# Calculated maximum atomic spin moment and gap between filled and empty levels of point defects in crystals that contain silicon

Calculations with optB86b-vdW, carried out in VASP, provide the maximum atomic spin moment and gap between filled and empty levels of the 7 point defects in crystals that contain silicon listed in the table below. The crystal structures used in these calculations had previously been relaxed with PBEsol.

```
crystal    crystal structure                                      defect  max. spin moment of an atom (μB)  gap between filled and empty levels (eV)
Si5GeN8                 R-3m  Si vacancy (4-fold site), cell of 27 atoms                              0.00                                      0.00
Si3GeO8                 Immm                  Bi-doped, cell of 48 atoms                              0.22                                      0.00
SiO2                  P3_121                   H-doped, cell of 27 atoms                              0.27                                      1.28
Mg4SiGeO8                I-4                Mg vacancy, cell of 27 atoms                              0.30                                      0.00
Si3Ge3N8                 P-6                   C-doped, cell of 28 atoms                              0.37                                      0.21
Si3N4                 P6_3/m            N interstitial, cell of 29 atoms                              0.47                                      0.67
SiGe5N8                  I-4  Ge vacancy (site 1 of 2), cell of 27 atoms                              0.48                                      0.00
```

Within this table, the maximum atomic spin moment and the gap between filled and empty levels show no clear relation to each other. Of the crystals in the table, the Ge vacancy in SiGe5N8 has the largest maximum atomic spin moment (0.48 μB) and the Si vacancy in Si5GeN8 the smallest (0.00 μB).